## Crystals that contain magnesium: refractive index and band gap

The table lists the refractive index and band gap of 7 crystals that contain magnesium, which we calculate with PBE in VASP. The structures come from a prior relaxation with PBEsol.

```
crystal         structure  long-wavelength refractive index  band gap (eV)
MgGeN2               R-3m                             2.474          2.473
KMgF3    cubic perovskite                             1.439          7.308
MgSiN2               R-3m                             2.260          4.330
MgGeO3               C2/m                             1.845          2.758
MgTe             wurtzite                             2.343          2.503
MgSiN2              I-42d                             2.104          3.496
MgSiN2             Pna2_1                             2.080          4.125
```

Where the refractive index is higher, the band gap is usually smaller. One exception involves MgSiN2 (R-3m) and MgGeO3. The refractive index of MgSiN2 (R-3m) is higher (2.260 against 1.845), but its band gap is larger (4.330 eV against 2.758 eV). The band gaps from PBE typically underestimate the measured ones.